## Calculated surface energy, ionisation energy, mean nearest-neighbour distance and minimum direct gap of films that contain silicon

We calculated the surface energy, ionisation energy, mean nearest-neighbour distance and minimum direct gap of 12 films that contain silicon with PBEsol. The calculations were run in Quantum ESPRESSO. The results are in the table.

| crystal | crystal structure | film | surface energy (J/m²) | ionisation energy (eV) | mean nearest-neighbour distance (Å) | minimum direct gap (eV) |
|---|---|---|---|---|---|---|
| SnSiO4(110) | C222_1 | 15.3 Å | 0.502 | 8.32 | 1.69 | 2.77 |
| SiGeO4(110) | C222_1 | 14.9 Å | 0.962 | 8.29 | 1.65 | 4.26 |
| HfSiO4(110) | I4_1/amd | 4.6 Å | 1.378 | 7.86 | 1.73 | 4.04 |
| ZnSiO3(001) | C2/m | 16.6 Å | 0.761 | 7.66 | 1.77 | 2.78 |
| SiO2(100) | Pna2_1 | 10.2 Å | 2.046 | 6.92 | 1.58 | 2.38 |
| SiGeN2O(001) | P2_1 | 14.4 Å | 1.583 | 6.54 | 1.70 | 3.02 |
| ZnSiN2(010) | Pna2_1 | 12.5 Å | 2.181 | 6.09 | 1.79 | 2.78 |
| ZnSiS3(010) | Cc | 16.7 Å | 0.514 | 6.00 | 2.12 | 2.02 |
| MgSiO3(001) | C2/c | 4.9 Å | 1.084 | 5.79 | 1.70 | 3.42 |
| ZnSiAsP(010) | Cc | 11.6 Å | 0.847 | 5.31 | 2.30 | 1.05 |
| SiC3(11-20) | R3m | 4.2 Å | 1.849 | 4.69 | 1.55 | 0.49 |
| TiSiC2(11-20) | P3m1 | 6.5 Å | 2.098 | 4.32 | 1.87 | 0.85 |

- Crystals with a larger minimum direct gap mostly have a higher ionisation energy as well. This is a trend, not a strict rule.
- MgSiO3(001) and SnSiO4(110) go against this trend. The minimum direct gap of MgSiO3(001) is larger (3.42 eV against 2.77 eV). But its ionisation energy is lower (5.79 eV against 8.32 eV).
- ZnSiN2(010) and SiO2(100) are also an exception. ZnSiN2(010) has the larger minimum direct gap (2.78 eV against 2.38 eV), but its ionisation energy is lower (6.09 eV against 6.92 eV).
- The minimum direct gap of SnSiO4(110) (2.77 eV) is close to that of ZnSiN2(010) (2.78 eV). The ionisation energy is not close, though. It is 8.32 eV for SnSiO4(110) and 6.09 eV for ZnSiN2(010).